# Bulk modulus, volume per atom and elastic constant C11 of crystals of four elements

This table contains 15 crystals of four elements. Their bulk modulus, volume per atom and elastic constant C11 were computed with SevenNet-l3i5 in SevenNet 0.13.0.

| crystal | bulk modulus (GPa) | volume per atom (Å³) | C11 (GPa) |
|---|---|---|---|
| HfWCN (P3m1) | 313.3 | 11.1 | 458.4 |
| HfTi3VN5 (R3m) | 275.8 | 9.8 | 411.2 |
| NaNb4O5F (P4/mmm) | 147.7 | 13.5 | 388.9 |
| Ba2TiMnO6 (P4/mmm) | 146.7 | 13.0 | 303.8 |
| NbCrSi3C5 (P3m1) | 178.5 | 11.3 | 302.8 |
| NaLaTi2O6 (P4/mmm) | 175.0 | 12.0 | 300.2 |
| YSc2AlO6 (P-6m2) | 160.6 | 12.6 | 237.3 |
| NbCu2BiO6 (R-3) | 122.5 | 13.1 | 218.4 |
| BaSrIrO4 (I4mm) | 112.7 | 15.1 | 209.6 |
| KNaNb2O6 (R3m) | 117.6 | 13.4 | 201.2 |
| CrAl5CuW (P4/mmm) | 156.3 | 14.3 | 179.0 |
| Mg3In2O5F2 (I4/mmm) | 122.0 | 13.5 | 178.4 |
| BaGa2Si2O8 (P-3) | 79.1 | 15.7 | 140.2 |
| K2LiOs2O6 (R-3) | 67.1 | 14.1 | 112.5 |
| GaTlCu2S4 (I-4) | 67.1 | 21.0 | 84.0 |

Crystals with a higher elastic constant C11 tend to have a higher bulk modulus as well. An exception is formed by NaNb4O5F and NaLaTi2O6: NaNb4O5F has the higher elastic constant C11 (388.9 GPa against 300.2 GPa), yet its bulk modulus is lower (147.7 GPa against 175.0 GPa). A similar exception is presented by Ba2TiMnO6 in comparison with YSc2AlO6. Although a higher elastic constant C11 is computed for Ba2TiMnO6 (303.8 GPa, against 237.3 GPa for YSc2AlO6), a bulk modulus of 146.7 GPa is obtained, which is lower than the value of 160.6 GPa for YSc2AlO6. With 458.4 GPa, the elastic constant C11 of HfWCN is the highest in the table. That of GaTlCu2S4, 84.0 GPa, is the lowest. Averaged over the 3 crystals that contain titanium, the elastic constant C11 is 338.4 GPa, compared with 225.9 GPa for the rest of the table.